### Table of effective hole mass, formation energy and minimum direct gap for crystals that contain magnesium

Listed below are the calculated effective hole mass, formation energy and minimum direct gap of 10 crystals that contain magnesium. All values come from PBEsol calculations carried out in SIESTA.

| crystal | structure | hole mass (mₑ) | formation energy (eV/atom) | minimum direct gap (eV) |
|---|---|---|---|---|
| Mg2Pt3O8 | P6_3mc | 4.1 | -1.314 | 1.0 |
| Mg2GaIn3O8 | R-3m | 1.4 | -2.096 | 1.8 |
| Mg4ZnO5 | C2/m | 1.2 | -2.577 | 3.8 |
| Mg2Sn3O5 | Imm2 | 0.7 | -1.721 | 1.8 |
| Mg3P2 | Pn-3m | 0.6 | -0.422 | 1.2 |
| Mg5Te4S | R3m | 0.5 | -0.904 | 1.9 |
| MgZn2HgS4 | P3m1 | 0.4 | -0.822 | 1.1 |
| Mg3Zn3N4 | P2/m | 0.4 | -0.539 | 1.0 |
| Mg2HgS3 | P3m1 | 0.4 | -1.040 | 0.9 |
| MgGaInTe4 | I-4 | 0.2 | -0.445 | 1.3 |

- As a general tendency, the formation energy is lower where the effective hole mass is larger.
- An exception is found in Mg3P2 and MgZn2HgS4: although the effective hole mass of Mg3P2 is larger (0.6 mₑ against 0.4 mₑ), its formation energy is higher than that of MgZn2HgS4 (-0.422 eV/atom against -0.822 eV/atom).
- The highest formation energy in the table belongs to Mg3P2, at -0.422 eV/atom, and the lowest to Mg4ZnO5, at -2.577 eV/atom.